The table lists 11 point defects in crystals that contain oxygen with their maximum gap near the Fermi level and maximum atomic spin moment. All values were calculated with PBE in VASP.

| crystal | crystal structure | defect | max. gap near the Fermi level (eV) | max. spin moment of an atom (μB) |
|---|---|---|---|---|
| NbFeO4 | I-4m2 | Zn-doped, cell of 48 atoms | 0.350 | 3.7 |
| AlCo2O4 | Imma | Zn-doped, cell of 28 atoms | 0.440 | 2.5 |
| TiO2 | C2/m | 6.25% N | 1.340 | 0.5 |
| ScIn3O6 | R3 | In vacancy (site 1 of 3), cell of 29 atoms | 1.790 | 0.5 |
| NaLiNb2O6 | R3 | Hg-doped, cell of 40 atoms | 2.092 | 0.4 |
| ZrHfO4 | C2/m | 25% Sb | 2.277 | 0.2 |
| Y2O3 | R-3c | H interstitial, cell of 31 atoms | 2.308 | 0.2 |
| GeO2 | P3_221 | 16.7% In | 2.539 | 0.2 |
| Al3InO6 | R3 | Cd-doped, cell of 40 atoms | 3.319 | 0.1 |
| GeSnP4O14 | P1 | 12.5% Si | 3.844 | 0.1 |
| SiO2 | P1 | N-doped, cell of 24 atoms | 3.988 | 0.5 |

In general, a larger maximum gap near the Fermi level goes with a smaller maximum atomic spin moment. Compare N-doped SiO2 with ZrHfO4 with 25% Sb. The maximum gap near the Fermi level is 3.988 eV for N-doped SiO2 and 2.277 eV for ZrHfO4 with 25% Sb. The maximum atomic spin moment is 0.5 μB for N-doped SiO2 and 0.2 μB for ZrHfO4 with 25% Sb, so it is larger for the crystal with the larger maximum gap near the Fermi level. N-doped SiO2 has the largest maximum gap near the Fermi level in the table, 3.988 eV. Zn-doped NbFeO4 has the smallest, 0.350 eV.